## Calculated change in volume per atom and distance to the site's neighbours of aluminium-doped crystals that contain sulfur

The 20 aluminium-doped crystals that contain sulfur considered here were each calculated with PET-OMat-S, using UPET 0.3.1, and their change in volume per atom and distance to the site's neighbours are collected in the table.

```json
[
  {"crystal": "Sn2TeS3", "crystal structure": "Ima2", "defect": "Al-doped, cell of 24 atoms", "change in volume (%)": -3.64, "mean distance to neighbours (Å)": 2.596},
  {"crystal": "HfSnS4", "crystal structure": "Imma", "defect": "Al-doped, cell of 24 atoms", "change in volume (%)": -2.50, "mean distance to neighbours (Å)": 2.473},
  {"crystal": "Cr2CdS4", "crystal structure": "spinel", "defect": "Al-doped, cell of 28 atoms", "change in volume (%)": -2.10, "mean distance to neighbours (Å)": 2.327},
  {"crystal": "Hf2TeS3", "crystal structure": "Ima2", "defect": "Al-doped, cell of 24 atoms", "change in volume (%)": -2.03, "mean distance to neighbours (Å)": 2.461},
  {"crystal": "Zn2HgS3", "crystal structure": "P6_3mc", "defect": "Al-doped, cell of 36 atoms", "change in volume (%)": -1.49, "mean distance to neighbours (Å)": 2.288},
  {"crystal": "Zn2BeCd3S6", "crystal structure": "P3m1", "defect": "Al-doped, cell of 36 atoms", "change in volume (%)": -1.48, "mean distance to neighbours (Å)": 2.286},
  {"crystal": "Cd5HgSe5S", "crystal structure": "R3", "defect": "Al-doped, cell of 24 atoms", "change in volume (%)": -1.18, "mean distance to neighbours (Å)": 2.431},
  {"crystal": "Pb3Se2S", "crystal structure": "Immm", "defect": "Al-doped, cell of 30 atoms", "change in volume (%)": -1.00, "mean distance to neighbours (Å)": 2.623},
  {"crystal": "Mg3Se2S", "crystal structure": "Imm2", "defect": "Al-doped, cell of 30 atoms", "change in volume (%)": -0.61, "mean distance to neighbours (Å)": 2.413},
  {"crystal": "Mg2ZnS3", "crystal structure": "P-3m1", "defect": "Al-doped, cell of 24 atoms", "change in volume (%)": -0.40, "mean distance to neighbours (Å)": 2.501},
  {"crystal": "GeCS4", "crystal structure": "I-4", "defect": "Al-doped, cell of 30 atoms", "change in volume (%)": -0.30, "mean distance to neighbours (Å)": 2.297},
  {"crystal": "Zn2GaCuS4", "crystal structure": "I-42m", "defect": "Al-doped, cell of 32 atoms", "change in volume (%)": -0.24, "mean distance to neighbours (Å)": 2.284},
  {"crystal": "PtS", "crystal structure": "P4_2/mmc", "defect": "Al-doped, cell of 32 atoms", "change in volume (%)": -0.15, "mean distance to neighbours (Å)": 2.413},
  {"crystal": "Pb3TeSeS", "crystal structure": "P3m1", "defect": "Al-doped, cell of 24 atoms", "change in volume (%)": 0.00, "mean distance to neighbours (Å)": 2.938},
  {"crystal": "Mg2Zn4Se3S3", "crystal structure": "P3m1", "defect": "Al-doped, cell of 36 atoms", "change in volume (%)": 0.05, "mean distance to neighbours (Å)": 2.359},
  {"crystal": "Zn2SeS", "crystal structure": "P3m1", "defect": "Al-doped, cell of 32 atoms", "change in volume (%)": 0.18, "mean distance to neighbours (Å)": 2.359},
  {"crystal": "ZnCd2SeS2", "crystal structure": "Imm2", "defect": "Al-doped, cell of 30 atoms", "change in volume (%)": 0.27, "mean distance to neighbours (Å)": 2.369},
  {"crystal": "Cu2ZnSnS4", "crystal structure": "I-4", "defect": "Al-doped, −1.6% biaxial strain in the (001) plane, cell of 32 atoms", "change in volume (%)": 0.32, "mean distance to neighbours (Å)": 2.291},
  {"crystal": "Zn2CdS3", "crystal structure": "P3m1", "defect": "Al-doped, cell of 36 atoms", "change in volume (%)": 0.34, "mean distance to neighbours (Å)": 2.317},
  {"crystal": "Zn2TeS", "crystal structure": "R3m", "defect": "Al-doped, cell of 28 atoms", "change in volume (%)": 0.76, "mean distance to neighbours (Å)": 2.441}
]
```

Of all entries, Al-doped Pb3TeSeS has the largest distance to the site's neighbours and Al-doped Zn2GaCuS4 the smallest distance to the site's neighbours, at 2.938 Å and 2.284 Å respectively. Within this set, the change in volume per atom offers no reliable guide to the distance to the site's neighbours. Taking separately the 4 crystals that contain tellurium, one finds a mean distance to the site's neighbours of 2.609 Å for them and of 2.377 Å for the rest.